# Point defects in crystals that contain platinum: density of states near the Fermi level and maximum shift of a host atom

Below are density of states near the Fermi level and maximum shift of a host atom of 14 point defects in crystals that contain platinum. All values were calculated with PBEsol in VASP 6.6.1.

| crystal | crystal structure | defect | DOS within 0.4 eV of the Fermi level (states/eV per atom) | max. shift of a host atom (Å) |
|---|---|---|---|---|
| Hf2PtIrSi2 | Pmc2_1 | Si vacancy (site 2 of 2), cell of 23 atoms | 0.5 | 0.21 |
| Pt7Sb | Fm-3m | Pt-on-Sb antisite, cell of 32 atoms | 1.2 | 0.01 |
| Pt2Mo | Immm | Pt-on-Mo antisite, cell of 27 atoms | 0.7 | 0.05 |
| Tl2Pt10AsP | Pmmm | P-on-Pt antisite (site 4 of 5), cell of 28 atoms | 0.4 | 0.22 |
| Al8Cu3Pt | C222 | Cu vacancy (site 2 of 3), cell of 35 atoms | 0.4 | 0.07 |
| Pt2MoSi3 | Pmc2_1 | Si interstitial, cell of 25 atoms | 0.3 | 1.82 |
| Fe3Ni5Pt4 | Cmmm | Fe-on-Ni antisite (next to 4 Fe, 6 Ni and 2 Pt), cell of 24 atoms | 0.9 | 0.01 |
| YCdPt | I4mm | C interstitial, cell of 28 atoms | 0.3 | 0.34 |
| MnPtSb | half-Heusler | Mn vacancy, cell of 23 atoms | 0.4 | 0.07 |
| Al8Cd2NiPt | P2/m | Cd vacancy (site 2 of 2), cell of 23 atoms | 0.4 | 0.54 |
| AuPt | R-3m | Au-on-Pt antisite, cell of 32 atoms | 0.6 | 0.03 |
| AlPtMo6 | Pm-3 | Mo vacancy, cell of 31 atoms | 0.8 | 0.15 |
| FeCo6Pt | P4/mmm | Pt vacancy, cell of 31 atoms | 1.2 | 0.12 |
| ZnPt3 | Cu3Au type | Pt-on-Zn antisite, cell of 32 atoms | 0.8 | 0.01 |

- The 3 crystals that contain molybdenum have a mean maximum shift of a host atom of 0.67 Å, the rest 0.15 Å.
- Crystals with a larger maximum shift of a host atom mostly have a lower density of states near the Fermi level, with some exceptions.
- One exception: the maximum shift of a host atom of the Pt vacancy in FeCo6Pt is larger than that of the Au-on-Pt antisite in AuPt, 0.12 Å against 0.03 Å, yet its density of states near the Fermi level, 1.2 states/eV per atom, is higher than 0.6 states/eV per atom.